# Crystals of space group P4/nmm: effective hole mass and effective electron mass

Recorded below are the effective hole mass and effective electron mass of 7 crystals of space group P4/nmm. Every value was calculated with WC using SIESTA.

```
crystal,hole mass (mₑ),electron mass (mₑ)
BaBrF,1.03,0.545
BaCuSF,0.90,0.497
LiBeAs,0.28,0.294
BaCuTeF,0.50,0.323
LiBeBi,0.14,0.298
BaCuSeF,0.69,0.432
SrHCl,4.34,0.566
```

On the whole, the effective hole mass is larger where the effective electron mass is larger. An exception is LiBeBi: its effective electron mass is larger than that of LiBeAs (0.298 mₑ against 0.294 mₑ), yet its effective hole mass is smaller (0.14 mₑ against 0.28 mₑ).

Each step down the group gives a lower value of effective electron mass: BaCuSF 0.497 mₑ, BaCuSeF 0.432 mₑ, BaCuTeF 0.323 mₑ. Of the crystals in the table, SrHCl has the largest effective electron mass, at 0.566 mₑ, and LiBeAs the smallest, at 0.294 mₑ.